The table lists the ionisation energy and surface energy of 14 films that contain aluminium, calculated with PBE in VASP.

| crystal | crystal structure | film | ionisation energy (eV) | surface energy (J/m²) |
|---|---|---|---|---|
| Al3Ga2As5(11-20) | R3m | 4.1 Å | 5.455 | 0.513 |
| GaAlAs2(100) | P-4m2 | 6.1 Å | 5.168 | 0.678 |
| AlIn2As3(010) | Cc | 19.2 Å | 4.994 | 0.564 |
| ScAlO3(11-20) | R-3 | 5.1 Å | 6.268 | 1.376 |
| AlIn5N6(10-10) | P31m | 10.5 Å | 5.313 | 1.297 |
| Sc2AlN3(10-10) | P-3m1 | 10.8 Å | 3.954 | 2.885 |
| AlGaAsN(11-20) | R3m | 3.6 Å | 5.585 | 0.164 |
| Ga3AlAs4(010) | Cm | 8.1 Å | 5.263 | 0.511 |
| Al2PN(11-20) | P3m1 | 12.2 Å | 4.939 | 0.133 |
| Al2In3P5(11-20) | R3m | 6.1 Å | 5.451 | 0.694 |
| AlCuS2(110) | I-42d | 3.8 Å | 5.911 | 0.381 |
| AlGaSbAs(11-20) | P3m1 | 8.4 Å | 4.997 | 0.414 |
| Li2AlGaO4(010) | C2/m | 4.3 Å | 5.343 | 1.761 |
| YAl3N4(100) | C2/m | 14.8 Å | 3.675 | 1.914 |

In this table, the ionisation energy and the surface energy show no clear relation. The surface energy ranges from 0.133 J/m² for Al2PN(11-20) to 2.885 J/m² for Sc2AlN3(10-10). Among the 6 crystals that contain arsenic, the mean surface energy is 0.474 J/m², against 1.305 J/m² for all other entries.